**A table of crystals of space group C2/m that contain tin and their density, formation energy and band gap**

Here are 9 crystals of space group C2/m that contain tin with their density, formation energy and band gap. None of these numbers were measured. They come from PBE calculations run in CP2K 2026.2. Measured band gaps are usually larger than those from PBE.

| crystal | density (g/cm³) | formation energy (eV/atom) | band gap (eV) |
|---|---|---|---|
| Ge3Sn | 5.144 | 0.0568 | 0.000 |
| Ag2SnPbS4 | 6.456 | -0.2403 | 0.000 |
| Ca2SnPbO6 | 5.911 | -1.8867 | 0.779 |
| Sn4SeS3 | 5.177 | -0.4112 | 0.000 |
| SiGeSn | 4.578 | 0.0867 | 0.000 |
| Ba2SnPbO6 | 7.215 | -1.8609 | 0.318 |
| Sr2SnPbO6 | 6.615 | -1.8833 | 0.738 |
| Ge3Sn2Te5 | 6.136 | -0.1574 | 0.202 |
| Ge5Sn | 5.131 | 0.0346 | 0.000 |

In most cases, the crystal with the higher density has the lower formation energy. The tendency does not hold for Ag2SnPbS4 and Ca2SnPbO6. With 6.456 g/cm³ against 5.911 g/cm³, Ag2SnPbS4 has the higher density, but with -0.2403 eV/atom against -1.8867 eV/atom, its formation energy is higher.

Look at Ca2SnPbO6 5.911 g/cm³, Sr2SnPbO6 6.615 g/cm³, Ba2SnPbO6 7.215 g/cm³. Only one element changes, down a single group, and the density goes up every time. The 4 crystals that contain lead have a mean density of 6.549 g/cm³. The others average 5.233 g/cm³. The density ranges from 4.578 g/cm³ for SiGeSn up to 7.215 g/cm³ for Ba2SnPbO6.